**Results for crystals of space group Pa-3 that contain sulfur: lattice parameter a, band gap and maximum zone-centre phonon frequency without LO shift**

Here we turn to 6 crystals of space group Pa-3 that contain sulfur. Their lattice parameter a, band gap and maximum zone-centre phonon frequency without LO shift, as listed in the table, come from calculations with PBE performed in VASP. As for the mean atomic mass, it follows from the formula alone and is not a product of the calculations.

\begin{tabular}{lrrrr}
\hline
crystal & a (Å) & mean atomic mass (u) & band gap (eV) & max. phonon at Γ, no LO shift (cm⁻¹) \\
\hline
ZnS2 & 6.00 & 43.17 & 1.4 & 480.41 \\
GeS2 & 6.05 & 45.58 & 0.0 & 270.71 \\
CdS2 & 6.40 & 58.84 & 1.1 & 477.45 \\
SnS2 & 6.39 & 60.94 & 0.0 & 296.22 \\
HfS2 & 6.29 & 80.87 & 0.5 & 343.91 \\
HgS2 & 6.54 & 88.24 & 0.0 & 471.35 \\
\hline
\end{tabular}

In the series ZnS2 1.4 eV, CdS2 1.1 eV, HgS2 0.0 eV, one element is replaced at each step by the next member down its group, and the band gap falls each time. The table shows a general tendency for the band gap to rise with the maximum zone-centre phonon frequency without LO shift, even if individual crystals depart from it. The tendency is not without exceptions. Thus HgS2 has a higher maximum zone-centre phonon frequency without LO shift than HfS2 (471.35 cm⁻¹ against 343.91 cm⁻¹), yet its band gap is smaller: 0.0 eV compared with 0.5 eV. Consider CdS2 and HgS2. Their maximum zone-centre phonon frequency without LO shift is practically the same, 477.45 cm⁻¹ against 471.35 cm⁻¹, but their band gap is not, at 1.1 eV against 0.0 eV.